The table below lists the minimum direct gap and effective electron mass of 9 crystals that contain phosphorus. All values were calculated with PBE in GPAW. Structural relaxation was done in advance with PBEsol, and these calculations start from the relaxed structures.

| crystal | minimum direct gap (eV) | electron mass (mₑ) |
|---|---|---|
| Ga3AsP2 (I-4m2) | 1.41 | 0.10 |
| Si2As3PO14 (P1) | 2.79 | 0.51 |
| BPSe4 (I-4) | 1.53 | 0.85 |
| Ga2InAsP2 (P3m1) | 0.76 | 0.07 |
| Ga2InP3 (Cm) | 1.18 | 0.19 |
| LiAgP2S6 (C2) | 1.49 | 1.45 |
| Al6SbAs2P3 (C2) | 1.17 | 0.28 |
| AlIn2AsP2 (Imm2) | 1.07 | 0.08 |
| AlSbP2 (Cm) | 0.67 | 0.25 |

At the upper end of the minimum direct gap values is Si2As3PO14, with 2.79 eV. At the lower end is AlSbP2, with 0.67 eV. The effective electron mass and the minimum direct gap mostly move in the same direction. A crystal with a larger effective electron mass usually also has a larger minimum direct gap. Comparing LiAgP2S6 with Si2As3PO14 shows an exception. The effective electron mass of LiAgP2S6 is larger (1.45 mₑ against 0.51 mₑ), while its minimum direct gap is smaller (1.49 eV against 2.79 eV). In the comparison of Al6SbAs2P3 with Ga3AsP2, the tendency is broken as well. The effective electron mass is 0.28 mₑ for Al6SbAs2P3 and 0.10 mₑ for Ga3AsP2, so Al6SbAs2P3 has the larger effective electron mass. The minimum direct gap of Al6SbAs2P3 is still smaller, with 1.17 eV against 1.41 eV. The 3 crystals that contain aluminium have a mean minimum direct gap of 0.97 eV. For the others, the mean is 1.53 eV.